Point defects in crystals that contain nickel: computed change in volume per atom and distance to the site's neighbours

This table lists the change in volume per atom and distance to the site's neighbours of 21 point defects in crystals that contain nickel. All values were calculated with MACE-MPA-0 in MACE.

\begin{tabular}{lrrrr}
\hline
crystal & crystal structure & defect & change in volume (\%) & mean distance to neighbours (Å) \\
\hline
Ni3PdSi4 & Pm & 25\% In & 9.23 & 2.67 \\
ZrNi4As2 & P4\_2/mnm & 12.5\% Al & 2.43 & 2.53 \\
Ni & fcc & 12.5\% Mn & 2.27 & 2.51 \\
Co3NiSi4 & R3 & Pt-doped, cell of 32 atoms & 2.08 & 2.61 \\
NiSi & Pnma & 12.5\% Ge & 1.67 & 2.48 \\
LuNi2B2C & I4/mmm & 25\% Cu & 1.34 & 2.15 \\
Ni2SiO4 & spinel & As-doped, cell of 56 atoms & 1.20 & 1.75 \\
NiPtSi2 & Pmc2\_1 & 25\% Cu & 1.07 & 2.59 \\
Al4NiCuW2 & P4/mmm & 12.5\% Nb & 0.96 & 2.76 \\
Ni7Si4 & P-6m2 & 8.33\% Al & 0.85 & 2.29 \\
Nb2Ni & I4/mcm & Zr-doped, cell of 24 atoms & 0.78 & 3.05 \\
Ni2PtIrSi4 & Pm & 6.25\% Ge & 0.73 & 2.47 \\
ThNi2B2C & I4/mmm & Cu-doped, cell of 30 atoms & 0.51 & 2.18 \\
VNiSi & half-Heusler & Ti-doped, cell of 24 atoms & 0.41 & 2.39 \\
Fe4Ni7Pt5 & P-4m2 & 10\% Ag & 0.38 & 2.64 \\
CoNi2Si6 & Immm & Fe-doped, cell of 36 atoms & 0.13 & 2.32 \\
MnFeNi6 & Fm-3m & Co-doped, cell of 32 atoms & 0.05 & 2.51 \\
TlNi2S2 & I4/mmm & Fe-doped, cell of 25 atoms & 0.05 & 2.21 \\
Al7Ni6Ru & P4/mmm & 16.7\% Fe & -0.41 & 2.65 \\
NiPd & P-3m1 & 16.7\% Cu & -2.16 & 2.63 \\
Ni5Pt3Si2Ge2 & P3m1 & 16.7\% Zn & -2.18 & 2.64 \\
\hline
\end{tabular}

Knowing the change in volume per atom of a crystal in this table does not tell you much about its distance to the site's neighbours. Ni3PdSi4 with 25% In has the largest change in volume per atom in the table, at 9.23 %. Ni5Pt3Si2Ge2 with 16.7% Zn has the smallest change in volume per atom, at -2.18 %.